For 10 crystals of space group P6_3mc, the table gives density and volume per atom. Everything in it was computed with MACE-MPA-0 in MACE. The mean atomic mass column comes straight from the formula, not from the calculations.

| crystal | density (g/cm³) | mean atomic mass (u) | volume per atom (Å³) |
|---|---|---|---|
| AlGa2As3 | 4.579 | 65.20 | 23.64 |
| ZrTaAlC | 8.242 | 77.79 | 15.67 |
| SrSnO3 | 4.872 | 50.87 | 17.34 |
| TiSn | 5.744 | 83.29 | 24.08 |
| La7Ni3 | 6.673 | 114.84 | 28.58 |
| SrSnS3 | 3.792 | 60.50 | 26.50 |
| TiTaAlC | 7.901 | 66.95 | 14.07 |
| SiGe6O8 | 4.070 | 39.46 | 16.10 |
| SrSnSe3 | 4.963 | 88.65 | 29.66 |
| SiGe | 3.841 | 50.36 | 21.77 |

Crystals with a higher mean atomic mass mostly have a higher density as well, though not in every case. It doesn't hold for SrSnSe3 and TiTaAlC. With 88.65 u against 66.95 u, SrSnSe3 has the higher mean atomic mass of the two, yet its density (4.963 g/cm³) is lower than that of TiTaAlC (7.901 g/cm³). More room per atom is what makes SrSnSe3 less dense than TiTaAlC: 29.66 Å³ versus 14.07 Å³. That outweighs the heavier atoms of SrSnSe3, since density is just mean atomic mass over volume per atom. The same thing happens with La7Ni3 and ZrTaAlC. The mean atomic mass of La7Ni3 is higher than that of ZrTaAlC (114.84 u vs. 77.79 u), yet its density is lower (6.673 g/cm³ vs. 8.242 g/cm³). Even though its atoms are heavier, La7Ni3 comes out less dense than ZrTaAlC. The reason is the volume per atom, 28.58 Å³ for La7Ni3 versus 15.67 Å³ for ZrTaAlC. Since density is mean atomic mass divided by that volume, the extra room more than cancels the extra mass. For SrSnO3 4.872 g/cm³, SrSnS3 3.792 g/cm³, SrSnSe3 4.963 g/cm³, where only one element is replaced by the next one down its group, the density changes direction along the way. The highest density here belongs to ZrTaAlC, at 8.242 g/cm³. The lowest density belongs to SrSnS3, at 3.792 g/cm³.